Here are 10 crystals that contain hafnium with their minimum direct gap and effective hole mass, calculated with PBEsol using VASP 6.6.1. Unlike the other columns, the mean atomic mass is simply worked out from the formula.

| crystal | mean atomic mass (u) | minimum direct gap (eV) | hole mass (mₑ) |
|---|---|---|---|
| HfTi3O8 (Immm) | 37.5 | 2.12 | 2.358 |
| Zr2HfSiO8 (Pmmm) | 43.1 | 1.65 | 2.444 |
| ZrHfO4 (Pmma) | 55.6 | 4.37 | 2.574 |
| HfWO5 (C2/m) | 63.2 | 2.06 | 2.210 |
| Sr2HfPbO6 (Amm2) | 65.7 | 1.36 | 0.965 |
| HfTi2Pb3O9 (P4mm) | 69.3 | 1.93 | 0.492 |
| HfGeN2 (R3m) | 69.8 | 1.37 | 0.579 |
| Hf3TiS8 (I-42m) | 70.0 | 0.62 | 0.476 |
| HfS2 (Fd-3m) | 80.9 | 0.41 | 0.385 |
| HfRhBi (half-Heusler) | 163.5 | 0.30 | 0.211 |

ZrHfO4 has the largest effective hole mass in the table, at 2.574 mₑ, and HfRhBi the smallest, at 0.211 mₑ. There is a tendency for a larger effective hole mass to come with a lower mean atomic mass.

Compare ZrHfO4 with HfTi3O8. The effective hole mass of ZrHfO4 is larger (2.574 mₑ against 2.358 mₑ), and still its mean atomic mass of 55.6 u is higher than that of HfTi3O8, which is 37.5 u. Averaged over the 6 crystals that contain oxygen, the effective hole mass comes to 1.841 mₑ. For the rest it is 0.413 mₑ.